# Table of surface energy and mean nearest-neighbour distance for films that contain carbon

Entries: 7 films that contain carbon. For each, surface energy and mean nearest-neighbour distance as calculated with PET-OMat-S (UPET).

```json
[
  {"crystal": "Si3Pb2C5(100)", "crystal structure": "C2", "film": "11.2 Å", "surface energy (J/m²)": 1.363, "mean nearest-neighbour distance (Å)": 1.918},
  {"crystal": "ZrCrCN(11-20)", "crystal structure": "P3m1", "film": "7.6 Å", "surface energy (J/m²)": 1.145, "mean nearest-neighbour distance (Å)": 1.960},
  {"crystal": "SiGeC(11-20)", "crystal structure": "P3m1", "film": "8.3 Å", "surface energy (J/m²)": 0.910, "mean nearest-neighbour distance (Å)": 1.976},
  {"crystal": "Ti3CN2(10-10)", "crystal structure": "P-3m1", "film": "7.9 Å", "surface energy (J/m²)": 2.998, "mean nearest-neighbour distance (Å)": 1.991},
  {"crystal": "Si2GeC(11-20)", "crystal structure": "R3m", "film": "5.3 Å", "surface energy (J/m²)": 1.204, "mean nearest-neighbour distance (Å)": 1.998},
  {"crystal": "Ta3CN2(010)", "crystal structure": "Ama2", "film": "13.5 Å", "surface energy (J/m²)": 3.012, "mean nearest-neighbour distance (Å)": 2.066},
  {"crystal": "ZrHf2MoC4(010)", "crystal structure": "C2/m", "film": "4.9 Å", "surface energy (J/m²)": 3.035, "mean nearest-neighbour distance (Å)": 2.165}
]
```

ZrHf2MoC4(010) has the largest mean nearest-neighbour distance in the table, 2.165 Å. Si3Pb2C5(100) has the smallest, 1.918 Å. Where the surface energy is higher, the mean nearest-neighbour distance is mostly larger too. Si3Pb2C5(100) vs SiGeC(11-20): the surface energy of Si3Pb2C5(100) is higher (1.363 J/m² vs 0.910 J/m²), its mean nearest-neighbour distance smaller (1.918 Å vs 1.976 Å). Contrary to the trend.